Data brief on point defects in crystals that contain phosphorus: distance to the site's neighbours and change in volume per atom

For 12 point defects in crystals that contain phosphorus, I give the distance to the site's neighbours and change in volume per atom below. These are calculated values, obtained with PBEsol as implemented in GPAW.

| crystal | crystal structure | defect | mean distance to neighbours (Å) | change in volume (%) |
|---|---|---|---|---|
| Cs2P3 | Fmmm | 12.5% Sr | 3.29 | -3.7 |
| InP | wurtzite | 25% Ge | 2.66 | 2.7 |
| Nb6As5P | C2 | Ge-doped, cell of 36 atoms | 2.62 | 0.0 |
| In6AsP5 | C222 | 10% Ge | 2.59 | 0.9 |
| Al3AsP2 | C222 | 12.5% Se | 2.53 | 0.5 |
| Sc2PCl3 | P4/mmm | 16.7% S | 2.51 | 0.3 |
| LiZnP | half-Heusler | Mg-doped, cell of 48 atoms | 2.50 | 1.1 |
| TaNbP2 | Cm | 25% Ti | 2.50 | -0.4 |
| ScRuP | P-62m | 16.7% S | 2.48 | -0.2 |
| Al2In2AsP3 | Pm | Si-doped, cell of 32 atoms | 2.48 | -0.2 |
| WP | WC type | 25% S | 2.45 | -0.2 |
| Al2InAsP2 | P3m1 | Ge-doped, cell of 24 atoms | 2.44 | 1.0 |

Across this table, knowing the distance to the site's neighbours says little about the change in volume per atom.